# Minimum optical phonon frequency, elastic constant C44 and maximum atomic spin moment of crystals of space group Fm-3m: calculated values

Using VASP 6.6.1 with PBE, I calculated the minimum optical phonon frequency, elastic constant C44 and maximum atomic spin moment of 6 crystals of space group Fm-3m, and these are the values.

| crystal | min. optical phonon at Γ (cm⁻¹) | C44 (GPa) | max. spin moment of an atom (μB) |
|---|---|---|---|
| Ag3Mo | 123 | 81.10 | 0.8 |
| TiNiF6 | −43 | 21.08 | 1.7 |
| ZrNiF6 | −29 | 17.46 | 1.7 |
| GaFe3 | 192 | 127.87 | 2.4 |
| Fe3Si | 254 | 143.67 | 2.5 |
| Fe3Sn | 167 | 89.86 | 2.6 |

At the top of the range in elastic constant C44 is Fe3Si with 143.67 GPa, at the bottom ZrNiF6 with 17.46 GPa. The elastic constant C44 and the minimum optical phonon frequency tend to go together: a higher elastic constant C44 mostly comes with a higher minimum optical phonon frequency. An exception to this tendency: TiNiF6 has an elastic constant C44 of 21.08 GPa, above the 17.46 GPa of ZrNiF6, but its minimum optical phonon frequency (−43 cm⁻¹) is lower than that of ZrNiF6 (−29 cm⁻¹). Taking the 3 crystals that contain iron separately, I get a mean elastic constant C44 of 120.47 GPa. The other crystals average 39.88 GPa.

Where the table gives a negative phonon frequency, the frequency is in fact imaginary, which tells me the structure is not stable in this form.